We calculated the elastic constant C12, elastic constant C11, minimum optical phonon frequency and density of 9 crystals of space group R3m that contain carbon with PET-OMat-S, using UPET. The values are collected below.

| crystal | C12 (GPa) | C11 (GPa) | min. optical phonon at Γ (cm⁻¹) | density (g/cm³) |
|---|---|---|---|---|
| Si7Ge4C3 | 47 | 144 | 49.77 | 3.8 |
| TaSi7C8 | 96 | 431 | 59.85 | 4.5 |
| CrWMoC2 | 189 | 407 | 71.89 | 10.7 |
| Nb4MoCN4 | 149 | 307 | 78.88 | 8.1 |
| HfTi3WC5 | 147 | 499 | 81.91 | 8.8 |
| Hf2Ti2CN3 | 146 | 455 | 86.16 | 9.7 |
| Ti4MoCN4 | 166 | 471 | 88.65 | 6.0 |
| TiNbMoC2 | 113 | 424 | 137.13 | 7.1 |
| TiVMoC2 | 112 | 427 | 144.32 | 6.5 |

The density is highest for CrWMoC2 and lowest for Si7Ge4C3, with values of 10.7 g/cm³ and 3.8 g/cm³. The density mostly follows the elastic constant C12. A crystal whose elastic constant C12 is higher usually also has a higher density. The tendency does not hold for Ti4MoCN4 and Hf2Ti2CN3. With an elastic constant C12 of 166 GPa against 146 GPa, Ti4MoCN4 still has a density of 6.0 g/cm³, which is lower than the 9.7 g/cm³ of Hf2Ti2CN3.